**Table of density, mean nearest-neighbour distance and formation energy for crystals that contain antimony**

The density, mean nearest-neighbour distance and formation energy given here for 9 crystals that contain antimony came from vdW-DF-cx calculations run in SIESTA 5.4.2.

```json
[
  {"crystal": "KCdSb", "structure": "P4/nmm", "density (g/cm³)": 4.784, "mean nearest-neighbour distance (Å)": 3.1693, "formation energy (eV/atom)": -0.440},
  {"crystal": "NaLi2Sb", "structure": "Heusler", "density (g/cm³)": 3.254, "mean nearest-neighbour distance (Å)": 2.9735, "formation energy (eV/atom)": -0.612},
  {"crystal": "CdSb", "structure": "Pbca", "density (g/cm³)": 6.672, "mean nearest-neighbour distance (Å)": 2.8183, "formation energy (eV/atom)": 0.033},
  {"crystal": "Ga2In2SbAs3", "structure": "P3m1", "density (g/cm³)": 5.322, "mean nearest-neighbour distance (Å)": 2.5975, "formation energy (eV/atom)": -0.151},
  {"crystal": "AlCdSbSe", "structure": "R3m", "density (g/cm³)": 4.835, "mean nearest-neighbour distance (Å)": 2.5712, "formation energy (eV/atom)": -0.382},
  {"crystal": "Ga2In4Sb2AsP3", "structure": "Cm", "density (g/cm³)": 5.065, "mean nearest-neighbour distance (Å)": 2.5463, "formation energy (eV/atom)": -0.147},
  {"crystal": "Al2InSbAs2", "structure": "P3m1", "density (g/cm³)": 4.449, "mean nearest-neighbour distance (Å)": 2.5359, "formation energy (eV/atom)": -0.275},
  {"crystal": "In6Sb3PN2", "structure": "Cm", "density (g/cm³)": 5.718, "mean nearest-neighbour distance (Å)": 2.4538, "formation energy (eV/atom)": 0.161},
  {"crystal": "SbTe3H", "structure": "R-3", "density (g/cm³)": 6.429, "mean nearest-neighbour distance (Å)": 2.4189, "formation energy (eV/atom)": 0.194}
]
```

A higher formation energy tended to go with a smaller mean nearest-neighbour distance in this table. CdSb and Al2InSbAs2 did not fit this. The formation energy of CdSb was higher (0.033 eV/atom against -0.275 eV/atom), but its mean nearest-neighbour distance, 2.8183 Å, was larger than the 2.5359 Å of Al2InSbAs2. Whether every crystal in this data set can be made was not shown by these calculations. Some are known only on paper.